# Table of crystals of space group I-4m2 that contain nitrogen with volume per atom, formation energy and Young's modulus

What follows is a table of 13 crystals of space group I-4m2 that contain nitrogen. The volume per atom, formation energy and Young's modulus in it were calculated at the PET-OMAD-S level with UPET 0.3.1.

| crystal | volume per atom (Å³) | formation energy (eV/atom) | Young's modulus (GPa) |
|---|---|---|---|
| ScAl2N3 | 11.64 | -1.4926 | 187.8 |
| ZrHfCN | 12.02 | -1.5387 | 393.9 |
| YScAl2Ga4N8 | 12.25 | -0.9785 | 162.2 |
| Ti2Mo2CN | 12.31 | -0.6994 | 230.2 |
| AlCu2IN2 | 13.04 | -0.0626 | 113.2 |
| Al3PN2 | 13.20 | -0.9587 | 176.6 |
| YGa2N3 | 13.34 | -0.7990 | 89.6 |
| Al2GaAsN2 | 14.11 | -0.5857 | 142.0 |
| Al2GaP2N | 16.33 | -0.6050 | 148.4 |
| Ga3BiN2 | 16.81 | -0.1580 | 56.2 |
| Al2GaAs2N | 17.69 | -0.4573 | 117.3 |
| Al3As2N | 17.75 | -0.4970 | 119.1 |
| In3As2N | 23.33 | 0.0162 | 75.7 |

There is a general tendency for the formation energy to be lower when the Young's modulus is higher, but it is a tendency, not a strict rule. For Ti2Mo2CN and YScAl2Ga4N8, the Young's modulus is 230.2 GPa and 162.2 GPa, and the formation energy is -0.6994 eV/atom and -0.9785 eV/atom. Here the crystal with the higher Young's modulus has the higher formation energy, against the tendency. We see the same kind of exception with Al2GaAsN2 and YGa2N3. Although the Young's modulus of Al2GaAsN2 is higher (142.0 GPa against 89.6 GPa), its formation energy is higher: -0.5857 eV/atom for Al2GaAsN2 versus -0.7990 eV/atom for YGa2N3. The Young's modulus ranges from 56.2 GPa for Ga3BiN2 up to 393.9 GPa for ZrHfCN.